## Overview of minimum optical phonon frequency and band gap in crystals that contain chlorine

This page collects the minimum optical phonon frequency and band gap of 8 crystals that contain chlorine, as calculated with PBE in VASP 6.6.1.

| crystal | min. optical phonon at Γ (cm⁻¹) | band gap (eV) |
|---|---|---|
| CrBrCl (P4/nmm) | -153 | 0.000 |
| Na4NCl (P-6m2) | -128 | 0.000 |
| Be2InN2Cl (P-6m2) | -70 | 0.838 |
| SnPbCl4 (R-3m) | -32 | 3.000 |
| CsRbSnCl6 (F-43m) | 25 | 2.607 |
| Cs2PtCl6 (Fm-3m) | 43 | 2.028 |
| CdHgPCl (Pmm2) | 51 | 0.901 |
| KNaCl2 (P-3m1) | 92 | 4.907 |

The minimum optical phonon frequency and the band gap go roughly together in this table, in that a higher minimum optical phonon frequency usually comes with a larger band gap. Comparing CdHgPCl and SnPbCl4 shows an exception. The minimum optical phonon frequency is higher for CdHgPCl (51 cm⁻¹) than for SnPbCl4 (-32 cm⁻¹). The band gap, however, is smaller for CdHgPCl (0.901 eV) than for SnPbCl4 (3.000 eV). In the table below, any negative phonon frequency should be read as an imaginary one. Such a mode shows that the structure is not stable as it stands. It should be kept in mind that this sort of calculation does not establish whether the crystals can be made, and some are purely hypothetical.